The table lists 6 aluminium-doped crystals that contain oxygen. For each, it gives the density of states near the Fermi level, change in volume per atom and maximum atomic spin moment. All values were calculated with PBEsol in the unnamed code.

\begin{tabular}{lrrrrr}
\hline
crystal & crystal structure & defect & DOS within 0.4 eV of the Fermi level (states/eV per atom) & change in volume (\%) & max. spin moment of an atom (μB) \\
\hline
BaCu3O4 & Cmmm & Al-doped, cell of 32 atoms & 0.306 & -0.3 & 0.3 \\
CdNi2O4 & I4\_1/a & Al-doped, cell of 28 atoms & 0.430 & -3.5 & 0.9 \\
Sr2RuSnO6 & I4/m & Al-doped, cell of 40 atoms & 0.329 & -2.6 & 1.2 \\
Sr2CrO4 & I4/mmm & Al-doped, cell of 35 atoms & 0.315 & -0.3 & 1.3 \\
MgCo3O4 & P2/m & Al-doped, cell of 32 atoms & 0.674 & 0.3 & 2.3 \\
Fe3O4 & Fd-3m & Al-doped, cell of 28 atoms & 0.652 & -0.5 & 3.5 \\
\hline
\end{tabular}

Al-doped MgCo3O4 has the highest density of states near the Fermi level in the table, at 0.674 states/eV per atom. Al-doped BaCu3O4 has the lowest, at 0.306 states/eV per atom. The maximum atomic spin moment and the density of states near the Fermi level tend to rise together. A larger maximum atomic spin moment usually comes with a higher density of states near the Fermi level. Some crystals may not follow. Al-doped Sr2CrO4 and Al-doped CdNi2O4 break this trend. Al-doped Sr2CrO4 has the larger maximum atomic spin moment of the two, 1.3 μB against 0.9 μB. Yet its density of states near the Fermi level is lower: 0.315 states/eV per atom against 0.430 states/eV per atom.